# Crystals of space group P4mm that contain oxygen: band gaps

Using RPBE as implemented in GPAW, the band gaps were computed for 7 crystals of space group P4mm that contain oxygen. The table summarizes these values. Before these calculations, the structures had been relaxed with PBE. The column for mean atomic mass comes from the chemical formula alone and not from the calculations.

```
crystal,band gap (eV),mean atomic mass (u)
MoTeO6,0.16,39.94
WMoO6,0.19,46.97
Ba2ZrTiO6,1.85,50.97
PbTiO3,1.97,60.61
Ba2TiSnO6,2.24,53.72
ZrHfPb2O6,2.28,78.01
PbZrO3,2.28,69.28
```

A larger band gap usually goes together with a higher mean atomic mass in this table. Not every pair follows this rule. With 2.24 eV against 1.97 eV, Ba2TiSnO6 has a larger band gap than PbTiO3, but its mean atomic mass is lower: 53.72 u compared with 60.61 u. Grouping the table shows a difference in band gap: a mean of 2.18 eV for the 3 crystals that contain lead, and 1.11 eV for the rest. Although Ba2TiSnO6 and ZrHfPb2O6 are almost equal in band gap, at 2.24 eV and 2.28 eV, their mean atomic mass differs markedly: 53.72 u against 78.01 u.